# A table of computed band gaps for crystals that contain scandium

We calculated the band gaps of 12 crystals that contain scandium with PBEsol. The runs were done in SIESTA 5.4.2. The table below collects the results. Structural relaxation preceded these calculations and used r2SCAN. We list the mean atomic mass for reference. It derives from the formula, not from the calculations.

| crystal | mean atomic mass (u) | band gap (eV) |
|---|---|---|
| ScAgSn (P-62m) | 90.5 | 0.00 |
| Sc5Pb3 (P6_3/mcm) | 105.8 | 0.00 |
| ScGaO3 (Pnma) | 32.5 | 4.26 |
| Sc5Al3N8 (P-6m2) | 26.1 | 1.20 |
| Sc2O3 (Ia-3) | 27.6 | 3.80 |
| Sc2GaInSe6 (R3) | 74.8 | 1.01 |
| ScIn3C3 (P-6m2) | 60.8 | 0.00 |
| ScAl3N4 (P3m1) | 22.7 | 2.92 |
| ScNbP2 (Pmc2_1) | 50.0 | 0.00 |
| Sc2NiO4 (I4/mmm) | 30.4 | 0.00 |
| Sc2AlB5N8 (Cm) | 17.7 | 1.93 |
| YScInN3 (Imm2) | 48.5 | 1.08 |

A larger band gap usually goes with a lower mean atomic mass in this set. An exception appears for ScGaO3 and Sc5Al3N8. Their band gaps are 4.26 eV and 1.20 eV, so the band gap of ScGaO3 is larger. Their mean atomic masses are 32.5 u and 26.1 u, so the mean atomic mass of ScGaO3 is higher. For the 3 crystals that contain oxygen, the band gap averages 2.69 eV. For the others, it averages 0.90 eV. Band gaps calculated with PBEsol are usually smaller than measured ones.